Let us work through a set of 8 crystals that contain oxygen. Their density of states near the Fermi level and extinction coefficient at 589 nm were calculated with GPAW 26.7.0 at the PBEsol level and are listed below. The mean atomic mass needs no calculation of the electronic structure. The formula is enough to give it.

```
crystal           structure  DOS within 0.2 eV of the Fermi level (states/eV per atom)  extinction coefficient at 589 nm  mean atomic mass (u)
TaRuPb2O6            P4/mmm                                                        0.3                               0.5                    79
TaFePb2O6            P4/mmm                                                        0.3                               0.3                    75
CdO               rock salt                                                        0.2                               0.5                    64
Co2CuPdO4              P2/m                                                        0.3                               2.2                    44
SrCaRu2O6            P4/mmm                                                        0.6                               0.2                    43
SrVO3      cubic perovskite                                                        0.3                               0.1                    37
Ti2FeNiO6                R3                                                        0.7                               0.6                    31
TiFeO3                  R-3                                                        0.4                               0.9                    30
```

If we sort by extinction coefficient at 589 nm, Co2CuPdO4 comes out on top with 2.2 and SrVO3 ends up last with 0.1. If we sort the crystals by extinction coefficient at 589 nm, the mean atomic mass values come out in no recognisable order.